### Calculated density of states near the Fermi level and Fermi velocity for crystals of two elements

The table lists the density of states near the Fermi level and Fermi velocity of 12 crystals of two elements, calculated with PBEsol in FLEUR MaX-R8.1. The formula alone sets the mean atomic mass, so this column is not a calculated result.

```
crystal	structure	mean atomic mass (u)	DOS within 0.2 eV of the Fermi level (states/eV per atom)	mean Fermi velocity (×10⁵ m/s)
ZrIr3	Cu3Au type	166.97	0.7	5.25
Mn3N	P-6m2	44.71	0.7	3.38
MgTi	CsCl type	36.09	0.8	2.06
NiPd	R-3m	82.56	1.6	2.93
Cu2Pt	Immm	107.39	0.4	6.40
AlSb	I4_1/amd	74.37	0.5	10.69
YRh	CsCl type	95.91	0.5	4.91
NbP	rock salt	61.94	0.7	6.99
MnPt	P4/mmm	125.01	0.6	4.92
Co3Pd	Imm2	70.80	0.9	3.37
CaTl3	Cu3Au type	163.30	0.5	8.99
CuAg	Pmmn	85.71	0.3	9.66
```

The density of states near the Fermi level and the Fermi velocity mostly move in opposite directions across the table. One exception is NbP compared with YRh. Its density of states near the Fermi level is higher (0.7 states/eV per atom against 0.5 states/eV per atom), while its Fermi velocity is higher (6.99 ×10⁵ m/s against 4.91 ×10⁵ m/s).

Another exception involves AlSb and Cu2Pt. AlSb shows the higher density of states near the Fermi level, 0.5 states/eV per atom versus 0.4 states/eV per atom, but its Fermi velocity of 10.69 ×10⁵ m/s is higher than the 6.40 ×10⁵ m/s of Cu2Pt. The density of states near the Fermi level ranges from 0.3 states/eV per atom for CuAg up to 1.6 states/eV per atom for NiPd.